Computed outward shift of the neighbours, defect formation energy and maximum shift of a host atom for selected point defects in crystals that contain hafnium

Using SevenNet with SevenNet-l3i5+D3(BJ), the outward shift of the neighbours, defect formation energy and maximum shift of a host atom were calculated for each of 14 point defects in crystals that contain hafnium, and the table records the results.

\begin{tabular}{lrrrrr}
\hline
crystal & crystal structure & defect & mean outward shift of neighbours (Å) & defect formation energy (eV) & max. shift of a host atom (Å) \\
\hline
HfO2 & P4\_2/nmc & Hf vacancy, +3\% biaxial strain in the (001) plane, cell of 23 atoms & 0.362 & 5.73 & 0.4 \\
HfSeS & – & Se vacancy, sheet, cell of 35 atoms & 0.345 & 2.22 & 0.3 \\
HfS2 & CdI2 type & S vacancy, cell of 26 atoms & 0.290 & 0.57 & 0.3 \\
ZrHfPb2O6 & R3m & Pb vacancy (site 1 of 2), cell of 29 atoms & 0.205 & 4.47 & 0.2 \\
ZrHf3Se3S5 & Cm & Se vacancy (site 1 of 3), cell of 23 atoms & 0.118 & 3.26 & 0.1 \\
Ba2HfTiO6 & Pmm2 & Hf-on-Ti antisite, cell of 40 atoms & 0.060 & -1.40 & 0.1 \\
ZrHf3O8 & Pmmm & Zr-on-Hf antisite (site 3 of 3), cell of 24 atoms & 0.022 & 0.77 & 0.0 \\
ZrHf2GeO8 & I-42m & O vacancy (3-fold site), cell of 23 atoms & -0.004 & 6.43 & 0.1 \\
ZrHfS4 & P2/m & Hf-on-Zr antisite, cell of 24 atoms & -0.024 & -0.25 & 0.0 \\
Hf2TiS6 & P-3m1 & Ti-on-Hf antisite, cell of 36 atoms & -0.072 & 0.96 & 0.1 \\
Zr3HfO8 & I-42m & O vacancy (next to 1 Hf and 1 Zr), cell of 23 atoms & -0.074 & 6.12 & 0.1 \\
HfSiGe4N8 & C2/m & N vacancy (next to 3 Ge and 1 Hf), cell of 27 atoms & -0.091 & 1.51 & 0.3 \\
HfSnS4 & P-3m1 & S-on-Sn antisite, cell of 24 atoms & -0.127 & 3.49 & 0.1 \\
HfTiPb2O6 & Amm2 & Hf-on-Pb antisite, cell of 30 atoms & -0.311 & -2.34 & 0.9 \\
\hline
\end{tabular}

In this table, the defect formation energy and the outward shift of the neighbours showed no clear relation to each other. In this set, the defect formation energy ranged from -2.34 eV for the Hf-on-Pb antisite in HfTiPb2O6 to 6.43 eV for the O vacancy in ZrHf2GeO8. All defects were taken as neutral. Their energies referred to atoms exchanged with the pure elements.